Calculations with PBE in VASP were carried out for 9 films with (100) faces that contain silicon, and the resulting electron affinity, band gap and ionisation energy are collected in the table.

```
crystal         crystal structure                    film  electron affinity (eV)  band gap (eV)  ionisation energy (eV)
BaLi2Si(100)                 Pmmn                   9.3 Å                    2.60            0.4                   3.017
Si3SO5(100)                     –  13 Å, S at the surface                    3.69            0.7                   4.340
SiSn(100)                    Pmma         8.4 Å, H-capped                    3.53            1.1                   4.584
Si2Sn(100)                  I-4m2         6.2 Å, H-capped                    3.66            1.0                   4.639
Si3Sn(100)                   Pmma         6.0 Å, H-capped                    3.74            0.9                   4.645
Si3Ge2Sn(100)                Imm2         4.1 Å, H-capped                    3.32            1.5                   4.849
Si(100)                      C2/m        10.4 Å, H-capped                    3.72            1.2                   4.878
K2CdSiSe4(100)                I-4                   3.8 Å                    3.56            1.6                   5.142
SiO2(100)                  rutile                  16.9 Å                    3.96            4.5                   8.510
```

Of all entries, SiO2(100) has the largest band gap, at 4.5 eV, while BaLi2Si(100) has the smallest band gap, at 0.4 eV. Band gap and ionisation energy follow each other loosely: the crystals with a larger band gap are mostly those with a higher ionisation energy. An exception is found for SiSn(100) and Si3Sn(100): SiSn(100) has the larger band gap of the two (1.1 eV against 0.9 eV), yet its ionisation energy is lower (4.584 eV against 4.645 eV).